### Results for crystals that contain oxygen: density, Debye temperature and longitudinal speed of sound

We computed the density, Debye temperature and longitudinal speed of sound of 12 crystals that contain oxygen at the PBE level in the unnamed plane-wave code, and the table gathers the values. Calculations with PBE usually give slightly larger volumes than measurements, so the densities come out slightly too low.

```
crystal,density (g/cm³),elastic Debye temperature (K),longitudinal speed of sound (km/s)
NaReO4 (I4_1/a),5.04,180.0,2.642
GeSn3O8 (P2/m),6.50,541.2,6.785
Li7InO4 (C2/m),2.39,299.5,4.766
HfCd2SnO6 (R3),7.90,429.0,5.702
Na3LiO2 (Ibam),1.96,310.4,4.979
VO2 (P2_1/c),4.91,704.3,8.329
NaNiO2 (C2/m),4.61,566.3,6.472
Cd2Bi2O7 (C2/m),6.51,211.2,3.560
SnO2 (rutile),6.63,509.0,6.546
In2O3 (Fdd2),7.21,368.7,5.043
TiSnO4 (I-4m2),4.90,435.3,6.784
Au2O3 (Fdd2),10.54,269.5,3.599
```

The Debye temperature ranges from 180.0 K for NaReO4 to 704.3 K for VO2. Broadly, where the Debye temperature is higher, the longitudinal speed of sound is higher too. One exception is given by NaNiO2 and TiSnO4: the Debye temperature is higher for NaNiO2 (566.3 K) than for TiSnO4 (435.3 K), while the longitudinal speed of sound is lower for NaNiO2 (6.472 km/s) than for TiSnO4 (6.784 km/s).